We calculated the distance to the site's neighbours and change in volume per atom of 14 oxygen-doped crystals that contain fluorine with PBEsol in VASP 6.6.1 and list the results below.

| crystal | crystal structure | defect | mean distance to neighbours (Å) | change in volume (%) |
|---|---|---|---|---|
| MnF2 | P4_2/mnm | O-doped, cell of 24 atoms | 1.911 | -2.49 |
| InH2F | P4/mmm | O-doped, cell of 32 atoms | 2.014 | -1.63 |
| EuF2 | fluorite | O-doped, cell of 24 atoms | 2.358 | -1.40 |
| VF2 | P4_2/mnm | O-doped, +0.5% biaxial strain in the (001) plane, cell of 24 atoms | 1.918 | -1.23 |
| BaSrI2F2 | P2_1/m | O-doped, cell of 24 atoms | 2.654 | -1.03 |
| PbF2 | R-3m | O-doped, −3% biaxial strain in the (111) plane, cell of 24 atoms | 2.733 | -0.71 |
| BaIF | P4/nmm | O-doped, cell of 24 atoms | 2.588 | 0.02 |
| AlF3 | R-3c | O-doped, cell of 32 atoms | 1.847 | 0.06 |
| MgF2 | P4_2/mnm | O-doped, −1% biaxial strain in the (001) plane, cell of 24 atoms | 2.018 | 0.34 |
| SrF2 | Pnma | O-doped, cell of 24 atoms | 2.665 | 0.35 |
| Cu2NF | P-4m2 | O-doped, cell of 32 atoms | 1.913 | 0.68 |
| Li4NF | I4_1/a | O-doped, cell of 48 atoms | 2.080 | 0.79 |
| NaF | rock salt | O-doped, cell of 32 atoms | 2.351 | 0.80 |
| LiF | rock salt | O-doped, cell of 32 atoms | 2.027 | 0.85 |

Between the distance to the site's neighbours and the change in volume per atom of these crystals there is no clear connection. The smallest distance to the site's neighbours, 1.847 Å, belongs to O-doped AlF3, and the largest, 2.733 Å, to O-doped PbF2. Although the distance to the site's neighbours is almost equal for the two crystals (2.358 Å for O-doped EuF2, 2.351 Å for O-doped NaF), they differ clearly in change in volume per atom (-1.40 % against 0.80 %).